Calculated density, band gap and mean nearest-neighbour distance for crystals of space group P-43m

We use GPAW to calculate, with r2SCAN, the density, band gap and mean nearest-neighbour distance of 10 crystals of space group P-43m. The table collects the results.

```
crystal    density (g/cm³)  band gap (eV)  mean nearest-neighbour distance (Å)
Ga3In5Pt4           10.686            0.0                                2.682
Hg4Se3S              7.692            0.0                                2.626
Ta3SiGe4             7.388            0.0                                2.462
Sn7C                 5.920            0.0                                2.502
Ge5Sn3               5.496            0.0                                2.557
Cu3AgBr4             5.203            0.8                                2.498
Mg3Cu3Sb4            5.145            0.0                                2.673
ZnCu3S4              4.463            0.0                                2.258
Cu3AgCl4             4.331            0.8                                2.369
Na3AsS4              1.411            3.1                                2.412
```

We find the largest mean nearest-neighbour distance for Ga3In5Pt4, at 2.682 Å, and the smallest mean nearest-neighbour distance for ZnCu3S4, at 2.258 Å. The mean nearest-neighbour distance and the density mostly go up together in this table. The tendency fails for Mg3Cu3Sb4 against Ta3SiGe4: the mean nearest-neighbour distance of Mg3Cu3Sb4 is larger (2.673 Å versus 2.462 Å), and still its density is lower (5.145 g/cm³ versus 7.388 g/cm³). The trend fails for Na3AsS4 and ZnCu3S4 too. Here Na3AsS4 carries the larger mean nearest-neighbour distance (2.412 Å against 2.258 Å), while the density of Na3AsS4, 1.411 g/cm³, is lower than the 4.463 g/cm³ of ZnCu3S4.